### Calculated band gap, ionisation energy and electron affinity for sheets that contain selenium

For each of 10 sheets that contain selenium, the table gives the band gap, ionisation energy and electron affinity as calculated with PBE+rVV10L in VASP 6.6.1. I took the structures from an earlier relaxation with PBE+D3(BJ).

```
crystal          form  band gap (eV)  ionisation energy (eV)  electron affinity (eV)
ZrSe2        4 layers            0.2                   5.489                    5.33
Ti2SeS3  single layer            0.4                   6.256                    5.87
PtSeS        2 layers            0.5                   5.157                    4.69
Bi2Se3       2 layers            0.5                   5.596                    5.12
HfSe2    single layer            0.5                   5.486                    4.99
SnSe2    single layer            0.8                   5.977                    5.23
As2Se3       2 layers            0.8                   5.208                    4.45
Sb2Se3   single layer            0.8                   5.187                    4.40
GaSe         4 layers            1.1                   5.247                    4.16
SrSbSe3      2 layers            1.3                   5.974                    4.66
```

Crystals with a larger electron affinity mostly have a higher ionisation energy as well. Against this trend, PtSeS has an ionisation energy of 5.157 eV, which is lower than the 5.247 eV of GaSe, although its electron affinity of 4.69 eV is larger than the 4.16 eV of GaSe.